## A table of band gap, elastic constant C33 and Poisson's ratio for crystals that contain phosphorus

The table below lists the band gap, elastic constant C33 and Poisson's ratio of 6 crystals that contain phosphorus, calculated with r2SCAN in the unnamed plane-wave code.

```
crystal          band gap (eV)  C33 (GPa)  Poisson's ratio
In3AsP2 (P3m1)            0.61     122.76           0.2851
NbPO5 (P4/nmm)            3.74     114.46           0.2668
GaAlP2 (P-4m2)            1.88     139.48           0.2465
Ta4NbP5 (P-6m2)           0.00     438.91           0.2437
TaNbP2 (P-6m2)            0.00     429.50           0.2411
TaVMoP3 (P3m1)            0.00     429.41           0.2314
```

In most cases a crystal with a larger band gap than another has a lower elastic constant C33. In3AsP2 and GaAlP2 break the rule: GaAlP2 has a larger band gap (1.88 eV against 0.61 eV) and still a higher elastic constant C33 (139.48 GPa against 122.76 GPa). Averaged over the 3 crystals that contain tantalum, the band gap is 0.00 eV. The remaining crystals average 2.08 eV.